Films with (010) faces that contain boron and their calculated density of states near the Fermi level and net spin moment per atom

This table covers 6 films with (010) faces that contain boron. For each crystal it gives the density of states near the Fermi level and net spin moment per atom. The values come from calculations with PBE, run in CP2K. The structures used here were not relaxed with the same method. Their relaxation had been done with PBEsol.

```
crystal          crystal structure                    film  DOS within 0.2 eV of the Fermi level (states/eV per atom)  net moment per atom (μB)
Ga2Fe3B10(010)                   –  8 Å, Ga at the surface                                                       0.21                     0.104
FeB4(010)                     Pnnm                   5.3 Å                                                       0.39                     0.132
Fe3B10P2(010)                    –   8 Å, P at the surface                                                       0.32                     0.141
Fe2Ni3PdB3(010)                  –  8 Å, Pd at the surface                                                       0.65                     0.485
MnFeB2(010)                 Pmc2_1                  12.1 Å                                                       0.53                     0.907
MnFe2Ni3B3(010)                  –  8 Å, Mn at the surface                                                       0.56                     0.954
```

Fe2Ni3PdB3(010) has the highest density of states near the Fermi level in the table, at 0.65 states/eV per atom. Ga2Fe3B10(010) has the lowest, at 0.21 states/eV per atom. In most cases, the crystal with the larger net spin moment per atom also has the higher density of states near the Fermi level. Fe3B10P2(010) and FeB4(010) form an exception. Fe3B10P2(010) has the larger net spin moment per atom of the two, with 0.141 μB against 0.132 μB. Its density of states near the Fermi level, however, is lower, with 0.32 states/eV per atom against 0.39 states/eV per atom.